## A comparison of crystals that contain cadmium by formation energy and shear modulus

I used SevenNet with SevenNet-0 to calculate the formation energy and shear modulus for 8 crystals that contain cadmium. The table gives the values I obtained. I did not calculate the mean atomic mass, since it can be worked out from the chemical formula alone.

| crystal | structure | formation energy (eV/atom) | shear modulus (GPa) | mean atomic mass (u) |
|---|---|---|---|---|
| CdRh2Ge3 | Fmm2 | -0.38 | 22.5 | 89.35 |
| Cd3Cu4O7 | Imm2 | -0.69 | 23.9 | 50.24 |
| Mg3Cd3Se2S4 | P3m1 | -0.97 | 11.8 | 58.03 |
| In2CdSnO6 | P-6m2 | -1.34 | 18.8 | 55.68 |
| MgCd3SiSnO8 | R3m | -1.72 | 34.0 | 45.45 |
| CdSi2SnO6 | C2/c | -2.15 | 37.0 | 38.33 |
| Al4CdCuO8 | F-43m | -2.38 | 53.4 | 29.42 |
| ZnAl4CdO8 | Cm | -2.40 | 41.6 | 29.55 |

There is a rough trend in the table. The crystals with a higher shear modulus usually have a lower mean atomic mass. I noticed at least one case that does not fit. With 22.5 GPa, the shear modulus of CdRh2Ge3 is higher than the 11.8 GPa of Mg3Cd3Se2S4, but the mean atomic mass of CdRh2Ge3 is higher, at 89.35 u against 58.03 u. The shear modulus ranges from 11.8 GPa for Mg3Cd3Se2S4 to 53.4 GPa for Al4CdCuO8. Whether all of these crystals can be made is not something calculations of this kind can show, and some are known only on paper.